Change in volume per atom and distance to the site's neighbours for a set of point defects in crystals that contain tungsten

The data set covers 7 point defects in crystals that contain tungsten. For each of them it gives the change in volume per atom and distance to the site's neighbours, calculated with PBE using GPAW.

| crystal | crystal structure | defect | change in volume (%) | mean distance to neighbours (Å) |
|---|---|---|---|---|
| Al5CuWMo | P4/mmm | Ni-doped, cell of 32 atoms | -0.269 | 2.698 |
| Al5CuW2 | Cmmm | 25% Cr, +1.6% biaxial strain in the (110) plane | -0.458 | 2.816 |
| TiTaWC3 | I4mm | V-doped, cell of 30 atoms | -1.307 | 2.159 |
| TaNbWP3 | P3m1 | V-doped, cell of 24 atoms | -1.153 | 2.475 |
| WMoSi2Ge2 | P4mm | V-doped, cell of 24 atoms | -0.556 | 2.654 |
| W3MoSi4Ge4 | I4mm | 25% In | 5.349 | 2.797 |
| WMo2Si6 | C222 | 25% Ta | 1.344 | 2.659 |

Crystals with a larger change in volume per atom mostly have a larger distance to the site's neighbours as well, though the rule does not hold for every pair. One exception is WMo2Si6 with 25% Ta: its change in volume per atom is larger than that of Al5CuW2 with 25% Cr (1.344 % against -0.458 %), yet its distance to the site's neighbours is smaller, at 2.659 Å against 2.816 Å. At the top end of the change in volume per atom range stands W3MoSi4Ge4 with 25% In with 5.349 %. The bottom end is V-doped TiTaWC3 with -1.307 %. A mean change in volume per atom of 2.046 % is found for the 3 crystals that contain silicon, and one of -0.797 % for all others.